Computed density of states near the Fermi level, formation energy, mean nearest-neighbour distance and density of selected crystals that contain silicon

This table reports calculated density of states near the Fermi level, formation energy, mean nearest-neighbour distance and density for 9 crystals that contain silicon. The calculations used PBEsol in VASP.

```
crystal,structure,DOS within 0.2 eV of the Fermi level (states/eV per atom),formation energy (eV/atom),mean nearest-neighbour distance (Å),density (g/cm³)
Si4Ge5Sn,R3m,0.07,0.0553,2.414,4.4
HfSi3Ge2C2,Amm2,0.22,0.1810,2.047,5.6
YAgSi,P-62m,0.16,-0.6807,2.746,6.5
VNiSiGe,Pmn2_1,0.49,-0.2428,2.413,6.9
LuNi2SiB2,I4/mmm,0.35,-0.1632,2.115,7.7
CoNi2AuSi4,Pm,0.29,-0.4313,2.292,7.9
ZrHfSi2,P2_1/m,0.24,-0.9637,2.578,8.0
TaNbSi,Ima2,0.62,-0.6190,2.593,10.5
NiPt5SiGe3,Amm2,0.41,-0.5030,2.467,14.0
```

With 0.1810 eV/atom, HfSi3Ge2C2 shows the highest formation energy of the crystals listed, whereas ZrHfSi2 shows the lowest formation energy, -0.9637 eV/atom. The data show a tendency for the formation energy to be lower in crystals whose mean nearest-neighbour distance is larger. The tendency does not hold for Si4Ge5Sn relative to CoNi2AuSi4: with 2.414 Å against 2.292 Å, Si4Ge5Sn has the larger mean nearest-neighbour distance, but its formation energy of 0.0553 eV/atom is higher than that of CoNi2AuSi4, -0.4313 eV/atom.